Each of the 6 films with (10-11) faces in this table comes with its minimum direct gap, ionisation energy and electron affinity, as calculated with PBEsol in VASP 6.6.1.

| crystal | crystal structure | film | minimum direct gap (eV) | ionisation energy (eV) | electron affinity (eV) |
|---|---|---|---|---|---|
| C(10-11) | R-3 | 4.0 Å, H-capped | 4.305 | 4.604 | 1.09 |
| NaNbO3(10-11) | R-3 | 8.9 Å | 3.968 | 6.442 | 2.63 |
| CaZn2Sb2(10-11) | P-3m1 | 6.8 Å | 0.765 | 4.294 | 3.81 |
| Sn(10-11) | P6_3/mmc | 8.8 Å, H-capped | 0.628 | 4.630 | 4.00 |
| TiO2(10-11) | P6_222 | 3.9 Å | 2.672 | 7.472 | 4.80 |
| Si6SO11(10-11) | – | 14 Å, S at the surface | 1.264 | 6.478 | 5.22 |

Crystals with a larger electron affinity tend to have a higher ionisation energy as well, though not in every case. CaZn2Sb2(10-11) and C(10-11) go against this trend. CaZn2Sb2(10-11) has the larger electron affinity (3.81 eV against 1.09 eV), yet its ionisation energy is lower, at 4.294 eV against 4.604 eV. Si6SO11(10-11) has the largest electron affinity in the table, at 5.22 eV, and C(10-11) the smallest, at 1.09 eV. Split the table in two. The 3 crystals that contain oxygen average 4.22 eV in electron affinity, the others 2.97 eV.